Computed density of states near the Fermi level and work function across films that contain cobalt

Here you will find 11 films that contain cobalt with their density of states near the Fermi level and work function, each value calculated using PBE as implemented in CP2K. The geometries used here come from an earlier relaxation with LDA, not with the method that produced the tabulated values.

```
crystal,crystal structure,film,DOS within 0.2 eV of the Fermi level (states/eV per atom),work function (eV)
Al3Co(111),Cu3Au type,8.6 Å,0.55,4.25
Al2CoCu(010),Cmmm,5.6 Å,0.78,4.33
Al8Co3(100),C2/m,4.0 Å,0.97,4.36
CoNiSiGe(010),Pmc2_1,5.7 Å,0.44,4.44
CoPdO2(11-20),R-3m,4.2 Å,0.81,4.51
CoNi2O3(001),Immm,4.5 Å,0.82,4.68
Co4Ru3(100),C2/m,8.2 Å,1.65,4.72
CoNiSi4(11-20),R-3m,3.7 Å,0.49,4.77
Fe2CoNi(110),P4/mmm,6.1 Å,0.86,4.87
Co2PdSi6(10-11),P-3m1,9.3 Å,0.41,5.04
CoSi2(111),fluorite,9.2 Å,0.65,5.19
```

Of all entries, CoSi2(111) has the largest work function (5.19 eV) and Al3Co(111) has the smallest work function (4.25 eV). Within this table, the work function and the density of states near the Fermi level look unrelated. If you separate out the 3 crystals that contain aluminium, their mean work function comes to 4.31 eV. The remaining crystals have a mean of 4.78 eV.